Below you'll find 10 crystals that contain indium with their minimum optical phonon frequency, maximum zone-centre phonon frequency without LO shift and formation energy. These are calculated values. The method was PET-OMAD-S+D3(BJ), run in UPET 0.3.1. The mean atomic mass is simply taken from the composition.

| crystal | min. optical phonon at Γ (cm⁻¹) | mean atomic mass (u) | max. phonon at Γ, no LO shift (cm⁻¹) | formation energy (eV/atom) |
|---|---|---|---|---|
| InB5N6 (P-62m) | -178 | 21.1 | 1524.62 | -0.80 |
| AlIn2B3N6 (P-6) | -78 | 31.1 | 1360.92 | -0.48 |
| In2BN3 (Cmc2_1) | 107 | 47.1 | 873.59 | -0.33 |
| Ga5In3N8 (P3m1) | 40 | 50.3 | 701.08 | -0.38 |
| YSc2InN4 (P4mm) | 111 | 43.7 | 622.40 | -1.55 |
| YSc4InN6 (Cm) | 150 | 39.0 | 607.20 | -1.77 |
| LuInN2 (I4_1/amd) | 135 | 79.5 | 519.36 | -0.85 |
| Al3In2P5 (Imm2) | 55 | 46.5 | 448.26 | -0.36 |
| Ga4In2AsP5 (Cm) | 33 | 61.5 | 383.28 | -0.25 |
| AlIn2SbAs2 (Imm2) | 44 | 88.0 | 336.64 | -0.11 |

Crystals with a higher mean atomic mass mostly have a lower maximum zone-centre phonon frequency without LO shift. It is a tendency, not a strict rule. Compare In2BN3 with YSc4InN6. In2BN3 has the higher mean atomic mass of the two, 47.1 u against 39.0 u. Its maximum zone-centre phonon frequency without LO shift is still higher, 873.59 cm⁻¹ against 607.20 cm⁻¹.

A phonon frequency below zero in the table is really an imaginary frequency. That means the structure would not stay in this form. Not all of these crystals are known to be makeable. Calculations of this kind cannot settle that. Some exist only on paper.